For 9 crystals that contain silicon, the density and mean nearest-neighbour distance were calculated with CHGNet 0.3.0 in the chgnet package, and the results are collected in the table. The mean atomic mass in the table is not a result of the calculations but follows directly from the chemical formula.

| crystal | structure | density (g/cm³) | mean nearest-neighbour distance (Å) | mean atomic mass (u) |
|---|---|---|---|---|
| SiO2 | P3_221 | 2.41 | 1.6237 | 20.0 |
| SnSiO4 | P312 | 2.93 | 1.7700 | 35.1 |
| SiGe5 | I-4m2 | 4.65 | 2.4645 | 65.2 |
| SiGe | rock salt | 4.78 | 2.5964 | 50.4 |
| ZrSi2 | Fddd | 4.85 | 2.5331 | 49.1 |
| Ni4Si3Ge | P2_1 | 6.48 | 2.3055 | 49.0 |
| LaNi2Si | R-3m | 6.81 | 2.5303 | 71.1 |
| Zr3Mn8Si | P3m1 | 7.50 | 2.5198 | 61.8 |
| TaSi2 | I4/mmm | 8.92 | 2.6533 | 79.0 |

Among these crystals, the density is highest for TaSi2 and lowest for SiO2, at 8.92 g/cm³ and 2.41 g/cm³ respectively. There is a tendency for a higher density to go with a higher mean atomic mass. Ni4Si3Ge and SiGe5 go against this tendency. The density of Ni4Si3Ge is higher (6.48 g/cm³ against 4.65 g/cm³), while its mean atomic mass is lower: 49.0 u against 65.2 u. Each atom of SiGe5 occupies 23.3 Å³ on average, while in Ni4Si3Ge the figure is 12.5 Å³. Because density is the mean atomic mass divided by the volume per atom, this makes SiGe5 the less dense of the two, even though its atoms are heavier.